Listed below are the band gap and effective electron mass of 16 crystals of three elements, as calculated with RPBE in SIESTA. All calculations start from structures relaxed beforehand with r2SCAN.

| crystal | structure | band gap (eV) | electron mass (mₑ) |
|---|---|---|---|
| Zr3HfO8 | Pmm2 | 4.2 | 0.84 |
| Sr3Sn2O7 | I4/mmm | 2.2 | 0.34 |
| SiGe5N8 | Pm | 2.7 | 0.32 |
| LuVS4 | I4_1/amd | 0.6 | 0.54 |
| ZnPtO3 | Cmcm | 1.2 | 1.02 |
| KCuO | I4/mmm | 1.3 | 0.59 |
| RbCuO | I4/mmm | 1.2 | 0.54 |
| Cs3LuBr6 | Fm-3m | 4.5 | 0.36 |
| Tl3SiF7 | P4/mbm | 3.7 | 0.48 |
| La4Y2O9 | C2/m | 4.0 | 1.50 |
| CsCuO | I4/mmm | 1.2 | 0.45 |
| RbAu3S2 | C2/m | 1.5 | 0.37 |
| Sr3Hf2O7 | I4/mmm | 3.7 | 0.50 |
| CsSnP | P4/nmm | 0.8 | 1.25 |
| Sr3Ti2O7 | I4/mmm | 1.9 | 0.60 |
| TaNbO5 | Pmc2_1 | 2.7 | 0.78 |

If you sort the crystals by effective electron mass, the band gap does not rise or fall in any clear pattern. Along KCuO 0.59 mₑ, RbCuO 0.54 mₑ, CsCuO 0.45 mₑ, where one element is replaced by the next one down its group, the effective electron mass goes down at each step.

Band gaps calculated with RPBE are usually smaller than measured ones.